**Computed outward shift of the neighbours and maximum shift of a host atom of point defects in crystals that contain cadmium**

Using LAMMPS with bond-order, we calculated the outward shift of the neighbours and maximum shift of a host atom of 9 point defects in crystals that contain cadmium, and the results are collected in the table.

\begin{tabular}{lrrrr}
\hline
crystal & crystal structure & defect & mean outward shift of neighbours (Å) & max. shift of a host atom (Å) \\
\hline
Cd2TeSe & P-4m2 & Cd vacancy, cell of 31 atoms & -0.30 & 0.423 \\
Zn2CdTe3 & P3m1 & Cd vacancy, cell of 23 atoms & -0.12 & 0.205 \\
Zn4CdTe5 & R3m & Zn vacancy (site 3 of 4), cell of 29 atoms & -0.11 & 0.201 \\
Cd3TeSe2 & P3m1 & Te vacancy (site 2 of 2), cell of 35 atoms & -0.11 & 0.157 \\
ZnCd3Te4 & Amm2 & Cd-on-Zn antisite, cell of 32 atoms & 0.13 & 0.145 \\
ZnCdTe2 & P3m1 & Te vacancy (next to 3 Cd and 1 Zn), cell of 35 atoms & -0.06 & 0.119 \\
CdTe & wurtzite & Cd vacancy, cell of 35 atoms & 0.06 & 0.059 \\
CdSe & wurtzite & Cd vacancy, cell of 35 atoms & 0.04 & 0.042 \\
Cd3Te2Se & I-4m2 & Cd vacancy (next to 4 Te), cell of 29 atoms & 0.00 & 0.027 \\
\hline
\end{tabular}

Among all entries, the Cd vacancy in Cd2TeSe shows the largest maximum shift of a host atom (0.423 Å) and the Cd vacancy in Cd3Te2Se the smallest (0.027 Å). Sorting by maximum shift of a host atom shows a tendency: the larger the maximum shift of a host atom, the smaller the outward shift of the neighbours, with some departures. The Cd-on-Zn antisite in ZnCd3Te4 and the Cd vacancy in Cd3Te2Se run against this tendency: the Cd-on-Zn antisite in ZnCd3Te4 has the larger maximum shift of a host atom of the two (0.145 Å against 0.027 Å), yet its outward shift of the neighbours is larger (0.13 Å against 0.00 Å).